The table below lists the volume per atom and density of states near the Fermi level of 11 crystals that contain potassium, all calculated with PBE in CP2K.

```
crystal           structure  volume per atom (Å³)  DOS within 0.2 eV of the Fermi level (states/eV per atom)
KBa6Sc                P-6m2                56.302                                                      1.986
KSn                    Cmcm                42.241                                                      0.468
KTaSe3     cubic perovskite                26.741                                                      0.441
KCu4Se3              P4/mmm                20.210                                                      0.408
KSrFe4As4              C2/m                19.144                                                      0.882
K2PdF4               I4/mmm                18.141                                                      0.246
KNbCuN2               P-4m2                17.559                                                      0.556
K2ZrWO6              P4/mmm                13.523                                                      0.091
KSrNb2O6             P4/mmm                13.367                                                      0.183
KWN2F                P4/mmm                13.354                                                      0.316
KScCuO3                Imm2                12.858                                                      0.177
```

There is a general tendency for the density of states near the Fermi level to be higher where the volume per atom is larger. One exception concerns KCu4Se3 and KNbCuN2. The volume per atom is larger for KCu4Se3 (20.210 Å³) than for KNbCuN2 (17.559 Å³), while the density of states near the Fermi level of KCu4Se3, at 0.408 states/eV per atom, is lower than that of KNbCuN2, at 0.556 states/eV per atom.

For the 3 crystals that contain oxygen, the average volume per atom comes to 13.249 Å³, against 26.712 Å³ for the remaining crystals. Of the crystals in the table, KBa6Sc has the largest volume per atom (56.302 Å³) and KScCuO3 has the smallest volume per atom (12.858 Å³).